## Crystals that contain zinc, calculated volume per atom, band gap and formation energy

This table covers 10 crystals that contain zinc. Listed are volume per atom, band gap and formation energy, calculated at the r2SCAN+D3(BJ) level with the unnamed code.

| crystal | volume per atom (Å³) | band gap (eV) | formation energy (eV/atom) |
|---|---|---|---|
| Sc2ZnO4 (spinel) | 11.8 | 3.69 | -3.225 |
| Sc2ZnSiO6 (I4/m) | 9.6 | 2.47 | -2.903 |
| Sr2ZnMoO6 (I4/m) | 12.3 | 2.49 | -2.635 |
| ZnAlInO4 (R3m) | 11.1 | 2.44 | -2.319 |
| TiZn2SnO6 (R3) | 10.8 | 3.22 | -2.193 |
| ZnGa2O4 (spinel) | 10.2 | 3.31 | -2.045 |
| ZnCu2SnO4 (P4mm) | 14.1 | 0.00 | -0.876 |
| ZnCd3Te2Se2 (Cmm2) | 29.7 | 1.03 | -0.618 |
| ZnCd3Te3Se (R3m) | 31.3 | 1.14 | -0.565 |
| Zn2SiGeP4 (I-4) | 19.1 | 1.38 | -0.341 |

In most pairs of crystals, the one with the larger volume per atom also has the higher formation energy. The tendency does not hold for Sc2ZnO4 and ZnGa2O4. With volume per atom values of 11.8 Å³ and 10.2 Å³, the formation energy of Sc2ZnO4 is lower: -3.225 eV/atom against -2.045 eV/atom. The same deviation appears for Sr2ZnMoO6 and TiZn2SnO6. With 12.3 Å³ against 10.8 Å³, the volume per atom of Sr2ZnMoO6 is larger. Its formation energy, -2.635 eV/atom, is nevertheless lower than that of TiZn2SnO6, -2.193 eV/atom. Of all entries, ZnCd3Te3Se shows the largest volume per atom and Sc2ZnSiO6 the smallest: 31.3 Å³ against 9.6 Å³. Averaged over the 7 crystals that contain oxygen, volume per atom is 11.4 Å³. Over the other crystals it is 26.7 Å³.